## Computed minimum direct gap, volume per atom and density for a set of crystals of space group Fm-3m

We begin with a table of 18 crystals of space group Fm-3m and their minimum direct gap, volume per atom and density. The values come from calculations with revTPSS, carried out in VASP. The mean atomic mass follows from the formula alone, so it is not among the calculated results.

```json
[
  {"crystal": "Li2NbVO6", "minimum direct gap (eV)": 0.61, "volume per atom (Å³)": 11.5, "density (g/cm³)": 3.677, "mean atomic mass (u)": 25.37},
  {"crystal": "Mg2NbAlO6", "minimum direct gap (eV)": 1.60, "volume per atom (Å³)": 11.1, "density (g/cm³)": 3.952, "mean atomic mass (u)": 26.45},
  {"crystal": "Ca2NbAlO6", "minimum direct gap (eV)": 2.87, "volume per atom (Å³)": 11.5, "density (g/cm³)": 4.261, "mean atomic mass (u)": 29.60},
  {"crystal": "Sr2NbAlO6", "minimum direct gap (eV)": 2.86, "volume per atom (Å³)": 12.1, "density (g/cm³)": 5.387, "mean atomic mass (u)": 39.11},
  {"crystal": "Li2NbBiO6", "minimum direct gap (eV)": 0.96, "volume per atom (Å³)": 13.4, "density (g/cm³)": 5.099, "mean atomic mass (u)": 41.18},
  {"crystal": "LuYAl2O6", "minimum direct gap (eV)": 2.99, "volume per atom (Å³)": 9.9, "density (g/cm³)": 6.932, "mean atomic mass (u)": 41.38},
  {"crystal": "Sr2MgWO6", "minimum direct gap (eV)": 2.85, "volume per atom (Å³)": 12.5, "density (g/cm³)": 6.367, "mean atomic mass (u)": 47.94},
  {"crystal": "Sr2AlBiO6", "minimum direct gap (eV)": 0.22, "volume per atom (Å³)": 12.8, "density (g/cm³)": 6.593, "mean atomic mass (u)": 50.72},
  {"crystal": "Rb2TaNbO6", "minimum direct gap (eV)": 1.75, "volume per atom (Å³)": 13.3, "density (g/cm³)": 6.749, "mean atomic mass (u)": 54.08},
  {"crystal": "Cs2YAgF6", "minimum direct gap (eV)": 3.60, "volume per atom (Å³)": 19.9, "density (g/cm³)": 4.803, "mean atomic mass (u)": 57.66},
  {"crystal": "Cs2TaNbO6", "minimum direct gap (eV)": 1.61, "volume per atom (Å³)": 14.0, "density (g/cm³)": 7.522, "mean atomic mass (u)": 63.57},
  {"crystal": "Rb3SbBr6", "minimum direct gap (eV)": 3.01, "volume per atom (Å³)": 44.3, "density (g/cm³)": 3.216, "mean atomic mass (u)": 85.76},
  {"crystal": "Cs3SbBr6", "minimum direct gap (eV)": 3.03, "volume per atom (Å³)": 48.0, "density (g/cm³)": 3.460, "mean atomic mass (u)": 99.99},
  {"crystal": "Cs2AgBiBr6", "minimum direct gap (eV)": 2.43, "volume per atom (Å³)": 36.7, "density (g/cm³)": 4.812, "mean atomic mass (u)": 106.21},
  {"crystal": "Tl3SbBr6", "minimum direct gap (eV)": 1.01, "volume per atom (Å³)": 40.3, "density (g/cm³)": 5.004, "mean atomic mass (u)": 121.43},
  {"crystal": "Cs2YAgI6", "minimum direct gap (eV)": 2.94, "volume per atom (Å³)": 43.9, "density (g/cm³)": 4.632, "mean atomic mass (u)": 122.40},
  {"crystal": "Cs2SnI6", "minimum direct gap (eV)": 0.42, "volume per atom (Å³)": 46.4, "density (g/cm³)": 4.554, "mean atomic mass (u)": 127.33},
  {"crystal": "Cs2PtI6", "minimum direct gap (eV)": 0.78, "volume per atom (Å³)": 43.1, "density (g/cm³)": 5.234, "mean atomic mass (u)": 135.81}
]
```

Crystals with a larger volume per atom tend to have a higher mean atomic mass as well. Cs3SbBr6 and Cs2PtI6 are one example that goes against this tendency. Cs3SbBr6 has the larger volume per atom (48.0 Å³ against 43.1 Å³), but its mean atomic mass is lower: 99.99 u against 135.81 u. The series Mg2NbAlO6 11.1 Å³, Ca2NbAlO6 11.5 Å³, Sr2NbAlO6 12.1 Å³ differs in a single element, taken further down the same group each time. Along it the volume per atom grows at every step. Among the crystals in the table, Cs3SbBr6 has the largest volume per atom (48.0 Å³), and LuYAl2O6 has the smallest volume per atom (9.9 Å³).